## Calculated bulk modulus, Young's modulus and mean nearest-neighbour distance for crystals of space group Imm2 that contain phosphorus

Computed values of the bulk modulus, Young's modulus and mean nearest-neighbour distance are given for 12 crystals of space group Imm2 that contain phosphorus. We used MACE-MPA-0 within MACE.

\begin{tabular}{lrrr}
\hline
crystal & bulk modulus (GPa) & Young's modulus (GPa) & mean nearest-neighbour distance (Å) \\
\hline
B3PN2 & 199.8 & 275.12 & 1.6833 \\
VCrP2 & 163.6 & 256.10 & 2.3420 \\
Al4GaP5 & 92.5 & 113.04 & 2.3786 \\
AlGa2P3 & 85.1 & 108.50 & 2.3800 \\
Al3AsP2 & 93.5 & 110.41 & 2.3890 \\
Al4InAs2P3 & 84.6 & 98.33 & 2.4229 \\
Al5As4P & 87.2 & 97.82 & 2.4376 \\
Al3In2As4P & 68.9 & 78.20 & 2.4762 \\
Al3BiAsP & 66.3 & 69.95 & 2.4829 \\
Ga3BiAsP & 56.0 & 66.96 & 2.4964 \\
AlIn4AsP4 & 69.8 & 78.49 & 2.5410 \\
In3BiAsP & 48.6 & 43.06 & 2.6968 \\
\hline
\end{tabular}

The Young's modulus spans from 43.06 GPa for In3BiAsP to 275.12 GPa for B3PN2. In most cases, the crystals with a higher Young's modulus also have a higher bulk modulus. An exception appears for Al4GaP5 and Al3AsP2. Their Young's moduli are 113.04 GPa and 110.41 GPa, so the Young's modulus of Al4GaP5 is higher. Their bulk moduli are 92.5 GPa and 93.5 GPa, so the bulk modulus of Al4GaP5 is lower. Moving one element down its group gives Al3BiAsP 69.95 GPa, Ga3BiAsP 66.96 GPa, In3BiAsP 43.06 GPa. The Young's modulus decreases steadily.